All values in this table were calculated with LAK, using VASP. It covers the formation energy and band gap of 17 crystals that contain tin.

```
crystal        structure  formation energy (eV/atom)  band gap (eV)
Ge3Sn2C3            P3m1                       0.725            0.0
SiSn3               P3m1                       0.169            0.0
Mo3Sn              Pm-3n                       0.097            0.0
SiGe2Sn            I-42d                       0.065            0.7
Fe2IrSn            F-43m                      -0.025            0.0
CoIr2Sn3            Cmmm                      -0.050            0.0
ZnGa2SnN4             Pm                      -0.378            0.8
SrPtSn3             I4mm                      -0.530            0.0
ScZnAlSnN4            Pm                      -0.851            1.4
SnPbSO2           P4/mmm                      -1.156            0.0
SnPbBiSbCl2O4       Amm2                      -1.558            2.7
GeSnO4             F-43m                      -1.580            2.9
Sn2O3             P2_1/c                      -1.699            1.7
SnSiO4             F-43m                      -2.226            3.7
MgSnB2O6             R-3                      -2.597            4.8
Ca2ZrSnO6          Fm-3m                      -2.961            4.4
BaSrHfSnO6         F-43m                      -3.170            5.0
```

As a rule, where the formation energy was higher, the band gap was smaller. The trend did not hold for SiGe2Sn compared with SrPtSn3. Although SiGe2Sn had the higher formation energy (0.065 eV/atom versus -0.530 eV/atom), its band gap (0.7 eV) was larger than that of SrPtSn3 (0.0 eV). Averaged over the 8 crystals that contain oxygen, the band gap was 3.1 eV. For the rest it was 0.3 eV.

No conclusion was drawn on whether all listed crystals could be made, since calculations of this kind did not address that, and some were hypothetical.